## Change in volume per atom, substitution energy and distance to the site's neighbours in carbon-doped crystals from calculations

Here, 10 carbon-doped crystals are listed with their change in volume per atom, substitution energy and distance to the site's neighbours. Each value was computed with PET-OMat-S in UPET 0.3.1.

| crystal | crystal structure | defect | change in volume (%) | substitution energy (eV) | mean distance to neighbours (Å) |
|---|---|---|---|---|---|
| Au2P3 | C2/m | C-doped, cell of 30 atoms | -2.105 | 1.6 | 1.818 |
| AlAs | zinc blende | C-doped, cell of 32 atoms | -4.104 | 1.7 | 2.017 |
| SiP2 | Pa-3 | C-doped, cell of 24 atoms | -3.376 | 1.9 | 2.029 |
| ZnS | R3m | C-doped, cell of 40 atoms | -1.780 | 5.7 | 2.035 |
| NiWP | P-62m | C-doped, cell of 27 atoms | -1.948 | 2.6 | 2.047 |
| Ga2PN | P3m1 | C-doped, cell of 36 atoms | -0.126 | 1.6 | 2.050 |
| Mo3B2 | P4/mbm | C-doped, cell of 30 atoms | -0.410 | 1.8 | 2.084 |
| TaNbN | P31m | C-doped, cell of 27 atoms | 0.424 | 1.2 | 2.177 |
| TaNbN2 | P-6m2 | C-doped, cell of 36 atoms | 0.167 | 1.0 | 2.212 |
| ZnTe | zinc blende | C-doped, cell of 32 atoms | -1.607 | 5.3 | 2.472 |

The change in volume per atom ranges from -4.104 % for C-doped AlAs to 0.424 % for C-doped TaNbN. The change in volume per atom and the distance to the site's neighbours seem to rise together. There may be exceptions to this. One exception can be seen when C-doped Ga2PN is compared with C-doped ZnTe. C-doped Ga2PN has the larger change in volume per atom, -0.126 % against -1.607 %. But its distance to the site's neighbours is smaller, 2.050 Å against 2.472 Å. The mean change in volume per atom differs between two groups. It is 0.155 % for the 3 crystals that contain nitrogen. It is -2.190 % for the others.